### The surface energy and mean nearest-neighbour distance of films with (100) faces

For 8 films with (100) faces, the table gives the surface energy and mean nearest-neighbour distance as calculated with MACE-MPA-0 in MACE 0.3.16.

| crystal | crystal structure | film | surface energy (J/m²) | mean nearest-neighbour distance (Å) |
|---|---|---|---|---|
| Al4Cu3(100) | C2/m | 17.4 Å | 0.9 | 2.60 |
| ZnGeN2(100) | Pna2_1 | 8.3 Å | 1.5 | 1.87 |
| Al4GaSb5(100) | Imm2 | 8.7 Å | 0.5 | 2.66 |
| VPt3(100) | I4/mmm | 5.8 Å | 2.1 | 2.68 |
| MgCuS2(100) | C2/m | 6.7 Å | 0.2 | 2.39 |
| AlCo(100) | Pmmn | 8.0 Å | 1.8 | 2.41 |
| MgCd4Te5(100) | Imm2 | 9.3 Å | 0.2 | 2.81 |
| PaSb2(100) | P4/nmm | 8.6 Å | 1.0 | 3.05 |

No evident pattern links the mean nearest-neighbour distance to the surface energy among these crystals. Nearly equal in mean nearest-neighbour distance (2.39 Å and 2.41 Å), MgCuS2(100) and AlCo(100) differ clearly in surface energy (0.2 J/m² and 1.8 J/m²).